Below are 10 point defects in crystals that contain copper with their substitution energy and distance to the site's neighbours, each calculated with PBE using Quantum ESPRESSO 7.5.

| crystal | crystal structure | defect | substitution energy (eV) | mean distance to neighbours (Å) |
|---|---|---|---|---|
| NiCu6Pt | P4/mmm | Zn-doped, cell of 32 atoms | -0.56 | 2.585 |
| CuAu2 | P-3m1 | Zn-doped, cell of 27 atoms | -0.52 | 2.814 |
| NiCu | P4/mmm | Pt-doped, cell of 32 atoms | -0.50 | 2.562 |
| AlCuTe2 | I-42d | Zn-doped, cell of 32 atoms | 0.38 | 2.666 |
| YCu4Au | F-43m | Hf-doped, cell of 24 atoms | 0.47 | 2.927 |
| CuAgBr2 | R3m | Mn-doped, cell of 28 atoms | 0.67 | 2.540 |
| LaCu2Ge2 | I4/mmm | Zn-doped, cell of 25 atoms | 0.73 | 2.487 |
| KCu4As2 | R-3m | Zn-doped, cell of 28 atoms | 0.94 | 2.522 |
| CuOsO3 | R-3c | Ag-doped, cell of 40 atoms | 1.06 | 2.169 |
| AlInCu2O4 | P-3m1 | Zn-doped, cell of 32 atoms | 3.80 | 2.166 |

The distance to the site's neighbours spans from 2.166 Å for Zn-doped AlInCu2O4 to 2.927 Å for Hf-doped YCu4Au. On the whole, a higher substitution energy goes with a smaller distance to the site's neighbours, but not in every case. Compare Hf-doped YCu4Au and Zn-doped NiCu6Pt. The substitution energy is higher for Hf-doped YCu4Au (0.47 eV against -0.56 eV), but the distance to the site's neighbours of Hf-doped YCu4Au is larger (2.927 Å against 2.585 Å), contrary to the trend.